# Crystals of space group I-42d: calculated density and lattice parameter a

The density and lattice parameter a given here for 12 crystals of space group I-42d are results of SevenNet-l3i5+D3(BJ) calculations run in SevenNet.

| crystal | density (g/cm³) | a (Å) |
|---|---|---|
| LiGaS2 | 3.01 | 5.4911 |
| SnSe2 | 4.98 | 5.8095 |
| AlCuSe2 | 4.84 | 5.5655 |
| AlAgTe2 | 5.37 | 6.3579 |
| MgCdS2 | 3.53 | 5.7298 |
| ZnGeP2 | 4.21 | 5.4270 |
| SnTe2 | 5.84 | 6.0869 |
| CdGeAs2 | 5.50 | 5.9860 |
| GaAgSe2 | 5.62 | 6.0116 |
| CdSiAs2 | 5.06 | 5.9253 |
| InCuSe2 | 5.72 | 5.7807 |
| GaCuSe2 | 5.57 | 5.5917 |

Among these crystals, the density is highest for SnTe2 (5.84 g/cm³) and lowest for LiGaS2 (3.01 g/cm³). The lattice parameter a and the density tend to rise together across the table. An exception appears when AlAgTe2 is compared with InCuSe2. With a lattice parameter a of 6.3579 Å against 5.7807 Å, AlAgTe2 has the larger lattice parameter a, while its density (5.37 g/cm³) is lower than that of InCuSe2 (5.72 g/cm³). Another exception concerns SnSe2 and GaCuSe2. The lattice parameter a of SnSe2 is larger (5.8095 Å against 5.5917 Å), but its density is lower (4.98 g/cm³ against 5.57 g/cm³ for GaCuSe2). The density grows steadily along AlCuSe2 4.84 g/cm³, GaCuSe2 5.57 g/cm³, InCuSe2 5.72 g/cm³, where one element moves down its group.